Poisson's ratio and transverse speed of sound in crystals that contain titanium, calculated values

The table lists Poisson's ratio and transverse speed of sound for 12 crystals that contain titanium. All values were calculated with PBEsol in Quantum ESPRESSO.

| crystal | structure | Poisson's ratio | transverse speed of sound (km/s) |
|---|---|---|---|
| Li4ZrTiO6 | C2 | 0.237 | 4.42 |
| TiFeSb | half-Heusler | 0.336 | 2.60 |
| TiSi2C3 | I-4m2 | 0.320 | 4.86 |
| Ti2CN4 | P-3m1 | 0.428 | 2.72 |
| TiSi | Pnma | 0.223 | 4.94 |
| Sc7Ti | P-6m2 | 0.258 | 3.29 |
| TiZn3 | Cu3Au type | 0.309 | 2.69 |
| ScTi | Pmma | 0.290 | 3.14 |
| TiNbRu6 | P4/mmm | 0.302 | 3.43 |
| TiMoN2 | Imm2 | 0.202 | 5.84 |
| Ti3AlN4 | Pm-3m | 0.222 | 6.17 |
| Ti2FeCo | Heusler | 0.322 | 3.35 |

Transverse speed of sound and Poisson's ratio tend to move in opposite directions. Where the transverse speed of sound is higher, the Poisson's ratio is mostly lower. TiSi2C3 goes against this: its transverse speed of sound is higher than that of Sc7Ti (4.86 km/s against 3.29 km/s), yet its Poisson's ratio is higher (0.320 against 0.258). The 3 crystals that contain nitrogen have a mean transverse speed of sound of 4.91 km/s. The others have a mean transverse speed of sound of 3.64 km/s.